**Computed change in volume per atom and distance to the site's neighbours of point defects in crystals that contain indium**

Below are change in volume per atom and distance to the site's neighbours of 14 point defects in crystals that contain indium, calculated with PET-OMat-S using UPET.

| crystal | crystal structure | defect | change in volume (%) | mean distance to neighbours (Å) |
|---|---|---|---|---|
| Sc3In2N5 | R-3m | Si-doped, cell of 30 atoms | -3.0 | 2.04 |
| In5Bi2P3 | I-4m2 | 10% Si | -2.2 | 2.53 |
| In3AsP2 | Cm | 5.56% Ru | -1.7 | 2.34 |
| InAgS2 | P3m1 | Si-doped, cell of 36 atoms | -1.0 | 2.20 |
| InN | wurtzite | Rh-doped, cell of 36 atoms | -0.7 | 2.03 |
| MnIn2FeO6 | P-6m2 | Sn-doped, cell of 30 atoms | -0.4 | 2.14 |
| InCuSe2 | I-42d | Sc-doped, cell of 32 atoms | -0.4 | 2.60 |
| InAs | wurtzite | 6.25% Si | -0.3 | 2.60 |
| Al2GaInN4 | P-42m | Sn-doped, cell of 32 atoms | -0.2 | 2.07 |
| Sc2AlIn2N5 | R3m | 16.7% Sn | 0.2 | 2.25 |
| In2Si2O7 | C2/m | Ag-doped, cell of 33 atoms | 0.6 | 2.28 |
| LiInO | P4/mmm | Hg-doped, cell of 24 atoms | 0.7 | 2.59 |
| InTlP2S7 | C2 | As-doped, cell of 33 atoms | 1.3 | 2.20 |
| InAlN2 | Cm | 16.7% Cd | 3.9 | 2.26 |

Averaged over the 5 crystals that contain nitrogen, the distance to the site's neighbours is 2.13 Å. The remaining crystals average 2.39 Å. Across these crystals, knowing the change in volume per atom says little about the distance to the site's neighbours.